Collected here are the elastic constant C11, Young's modulus, Poisson's ratio and minimum optical phonon frequency of 8 crystals of space group R-3m that contain molybdenum. None of the values is taken from experiment, since each was obtained in a PET-OMAD-S calculation with UPET 0.3.1.

```
crystal   C11 (GPa)  Young's modulus (GPa)  Poisson's ratio  min. optical phonon at Γ (cm⁻¹)
AlMoN2          578                 546.85             0.21                            255.6
Ti4MoN5         461                 353.61             0.29                            115.1
VMoN2           441                 227.70             0.38                             94.9
ZrMoN2          387                 227.64             0.37                            161.8
Hf2Mo3N5        375                 153.46             0.41                           -171.6
NbMo3           338                 217.96             0.34                            161.8
Nb2WMo2         317                 204.04             0.35                            166.0
LiMoS2          144                 106.24             0.28                            214.6
```

As a rule, though not without exceptions, the crystals with a higher Poisson's ratio are those with a lower minimum optical phonon frequency. An exception to the trend appears when Nb2WMo2 is compared with Ti4MoN5. The Poisson's ratio of Nb2WMo2, 0.35, is higher than that of Ti4MoN5, 0.29, and still its minimum optical phonon frequency is higher, 166.0 cm⁻¹ against 115.1 cm⁻¹. The table below gives the computed phonon frequencies. By convention, an imaginary frequency is entered as a negative number, and its appearance shows that the structure is not stable in this form.